## Results for crystals that contain iodine: formation energy and volume per atom

Below are formation energy and volume per atom for 11 crystals that contain iodine. All numbers come from our own r2SCAN+D3(BJ) calculations in VASP 6.6.1.

\begin{tabular}{lrrr}
\hline
crystal & structure & formation energy (eV/atom) & volume per atom (Å³) \\
\hline
Bi2TeI & R-3m & -0.378 & 38.282 \\
Bi2IClO2 & Pmn2\_1 & -1.226 & 22.824 \\
SnPbI6 & R3 & -0.775 & 42.301 \\
Tl2Pt4Bi3I3 & Cm & -0.337 & 28.525 \\
HgI & wurtzite & -0.158 & 38.410 \\
CuI & zinc blende & -0.347 & 26.687 \\
CsPbI3 & cubic perovskite & -1.376 & 49.874 \\
BiSbS2I2 & Pmn2\_1 & -0.591 & 30.582 \\
Hg2ICl & I4mm & -0.580 & 31.997 \\
Ca4CI4 & I4/mmm & -1.276 & 29.163 \\
TaPI & P3m1 & -0.375 & 23.392 \\
\hline
\end{tabular}

In this table the volume per atom and the formation energy show no clear relation. For the volume per atom, CsPbI3 leads the table with 49.874 Å³, and Bi2IClO2 comes last with 22.824 Å³.